**Data set on crystals of space group I4mm that contain oxygen, with band gaps**

The values below were calculated, not measured. They cover band gaps for 6 crystals of space group I4mm that contain oxygen and were obtained with LDA in GPAW 26.7.0. The structures used here came from an earlier relaxation with r2SCAN. The mean atomic mass was derived from the formula alone.

```
crystal        mean atomic mass (u)  band gap (eV)
NbWO5                          51.0            0.0
TiWO5                          44.5            0.6
Ti2SnPbO6                      51.8            1.1
HfWO5                          63.2            1.4
WSnO5                          54.6            2.1
Hf2TiSnPb4O12                  77.2            2.3
```

The largest band gap was found for Hf2TiSnPb4O12, at 2.3 eV. The smallest band gap was that of NbWO5, at 0.0 eV. On the whole, a larger band gap went with a higher mean atomic mass in this table. Against this tendency, TiWO5 had a larger band gap than NbWO5 (0.6 eV and 0.0 eV) but a lower mean atomic mass (44.5 u and 51.0 u). Averaged over the 3 crystals that contain tin, the band gap was 1.8 eV. For the rest it was 0.7 eV.